Here we compare 14 crystals of two elements. For each one the table gives the transverse speed of sound, mean nearest-neighbour distance, elastic constant C11 and Poisson's ratio. The values come from WC calculations in SIESTA.

\begin{tabular}{lrrrrr}
\hline
crystal & structure & transverse speed of sound (km/s) & mean nearest-neighbour distance (Å) & C11 (GPa) & Poisson's ratio \\
\hline
VH2 & fluorite & 4.56 & 1.81 & 317.6 & 0.28 \\
CuO & P4\_2/mmc & 1.70 & 1.93 & 230.7 & 0.45 \\
ZnO & zinc blende & 2.57 & 1.97 & 171.2 & 0.39 \\
SnO2 & rutile & 3.38 & 2.09 & 203.8 & 0.31 \\
SiGe & P-6m2 & 3.71 & 2.39 & 160.2 & 0.23 \\
NbAs & I4\_1md & 3.34 & 2.62 & 274.9 & 0.27 \\
CdSe & zinc blende & 1.62 & 2.63 & 66.0 & 0.38 \\
AlGa2 & fluorite & 0.80 & 2.67 & 63.2 & 0.48 \\
NbZn3 & Cu3Au type & 3.23 & 2.73 & 222.9 & 0.25 \\
CdTe & zinc blende & 1.50 & 2.82 & 55.5 & 0.37 \\
ZnAg3 & Cu3Au type & 1.88 & 2.83 & 139.8 & 0.36 \\
AuSn & NiAs type & 1.23 & 2.84 & 98.1 & 0.41 \\
Ag3Sn & Cu3Au type & 1.64 & 2.97 & 124.3 & 0.38 \\
CsH & rock salt & 1.51 & 3.13 & 26.8 & 0.19 \\
\hline
\end{tabular}

The transverse speed of sound and the elastic constant C11 tend to rise together. A higher transverse speed of sound usually goes with a higher elastic constant C11. CuO has a transverse speed of sound of 1.70 km/s and an elastic constant C11 of 230.7 GPa. SiGe has a higher transverse speed of sound, 3.71 km/s. Its elastic constant C11, 160.2 GPa, is nonetheless lower. This pair goes against the trend. The elastic constant C11 ranges from 26.8 GPa for CsH to 317.6 GPa for VH2.